## Table of crystals that contain scandium with formation energy, band gap and mean nearest-neighbour distance

We calculate formation energy, band gap and mean nearest-neighbour distance for 13 crystals that contain scandium with LDA, running SIESTA 5.4.2, and list the results below. The mean atomic mass follows from the formula of each crystal and is no output of the calculations. Measured band gaps are usually larger than those calculated with LDA.

\begin{tabular}{lrrrrr}
\hline
crystal & structure & formation energy (eV/atom) & mean atomic mass (u) & band gap (eV) & mean nearest-neighbour distance (Å) \\
\hline
ScAlN2 & P4/mmm & -2.035 & 24.99 & 0.49 & 2.13 \\
ScTiN2 & R-3m & -2.566 & 30.21 & 0.00 & 2.13 \\
Sc3Al2InN6 & P3m1 & -1.677 & 32.31 & 1.91 & 1.99 \\
YSc2N3 & P-3m1 & -2.453 & 36.81 & 0.00 & 2.27 \\
Y3Sc3AlN7 & R3m & -2.263 & 37.62 & 0.00 & 2.25 \\
YSc2Ga2N5 & R3m & -1.658 & 38.83 & 0.72 & 2.19 \\
YSc4AlIn2N8 & C2/m & -1.779 & 39.84 & 1.02 & 2.21 \\
Sc2TaNbO8 & P1 & -3.635 & 40.98 & 2.69 & 1.98 \\
YSc2InN4 & P2/m & -1.877 & 43.71 & 0.63 & 2.26 \\
ScTaO4 & P2/c & -3.662 & 48.32 & 4.09 & 1.94 \\
ScBiO3 & R3m & -2.703 & 60.39 & 2.42 & 2.04 \\
ScInGeTe4 & I-4m2 & -0.462 & 106.12 & 0.00 & 2.90 \\
ScGeSbTe4 & R3m & -0.500 & 107.11 & 0.00 & 2.88 \\
\hline
\end{tabular}

The mean nearest-neighbour distance and the band gap tend to move in opposite directions: a larger mean nearest-neighbour distance usually comes with a smaller band gap. Not every pair follows the pattern. For YSc2InN4 and ScTiN2, the mean nearest-neighbour distances are 2.26 Å and 2.13 Å, so YSc2InN4 has the larger mean nearest-neighbour distance, yet the band gaps are 0.63 eV and 0.00 eV, and the band gap of YSc2InN4 is the larger one. One more counterexample comes from YSc4AlIn2N8 and ScAlN2. For mean nearest-neighbour distance, we get 2.21 Å for YSc4AlIn2N8 and 2.13 Å for ScAlN2. For band gap, we get 1.02 eV for YSc4AlIn2N8 and 0.49 eV for ScAlN2. So YSc4AlIn2N8 has the larger mean nearest-neighbour distance but the larger band gap. Among these crystals, 3 contain oxygen. Their band gap averages 3.07 eV, while the rest average 0.48 eV.